### Table of maximum atomic spin moments for crystals of space group P-3m1

The maximum atomic spin moments shown here for 7 crystals of space group P-3m1 come from RPBE calculations run in GPAW. These calculations start from structures that were relaxed with PBE beforehand. Unlike the other columns, the mean atomic mass is simply worked out from each formula.

| crystal | max. spin moment of an atom (μB) | mean atomic mass (u) |
|---|---|---|
| MnWSb2 | 3.116 | 121 |
| VWSb2 | 1.622 | 120 |
| Mn2CdTe3 | 4.140 | 101 |
| Mn2ZnTe3 | 4.090 | 93 |
| MgMn2Te3 | 4.199 | 86 |
| TaRu3N4 | 0.000 | 68 |
| Ba2MnSnO6 | 2.759 | 54 |

There is no clear connection between the mean atomic mass and the maximum atomic spin moment for these crystals. At 4.199 μB, the maximum atomic spin moment of MgMn2Te3 is the largest maximum atomic spin moment here. The smallest maximum atomic spin moment is that of TaRu3N4, at 0.000 μB. The mean maximum atomic spin moment is 4.143 μB across the 3 crystals that contain tellurium, compared with 1.874 μB across the others.